For 11 crystals of two elements, volume per atom and density were computed using PBE in VASP, and the results are collected below. Mean atomic mass follows from the chemical formula alone and is given for comparison.

```
crystal    structure  mean atomic mass (u)  volume per atom (Å³)  density (g/cm³)
CO2        CdI2 type                  14.7                   8.0             3.03
LiY        CsCl type                  47.9                  25.7             3.10
KZr2     cubic Laves                  73.8                  30.5             4.02
ZrBr5          P-3m1                  81.8                  31.7             4.29
MnO2            Pnnm                  29.0                   9.5             5.08
Sn3C5          Im-3m                  52.0                  12.8             6.73
In5O            R-3m                  98.3                  24.0             6.81
AlCu5          P-3m1                  57.5                  12.6             7.57
Gd3Ru         P6/mmm                 143.2                  24.9             9.56
TaAs          I4_1md                 127.9                  17.6            12.04
Co2W           P-3m1                 100.6                  12.9            12.95
```

Between CO2 (3.03 g/cm³) and Co2W (12.95 g/cm³) lies the whole spread of density in this table. In general, mean atomic mass and density go up together here, with a few departures. KZr2 and MnO2 go against this: KZr2 has the higher mean atomic mass (73.8 u against 29.0 u), yet its density is lower, 4.02 g/cm³ against 5.08 g/cm³. Density is mean atomic mass over volume per atom. For KZr2 the atoms are heavier, but the volume per atom is 30.5 Å³ against 9.5 Å³ for MnO2. This larger volume makes KZr2 the less dense crystal. Here too the tendency breaks down. With 81.8 u, ZrBr5 has a higher mean atomic mass than Sn3C5 (52.0 u). Its density of 4.29 g/cm³ is nonetheless lower than the 6.73 g/cm³ found for Sn3C5. Volume per atom of ZrBr5 is 31.7 Å³, against 12.8 Å³ for Sn3C5. That is why ZrBr5 is the less dense of the two even with heavier atoms. Density is mean atomic mass over volume per atom.

With PBE, volumes tend to come out slightly large, which makes densities slightly too low.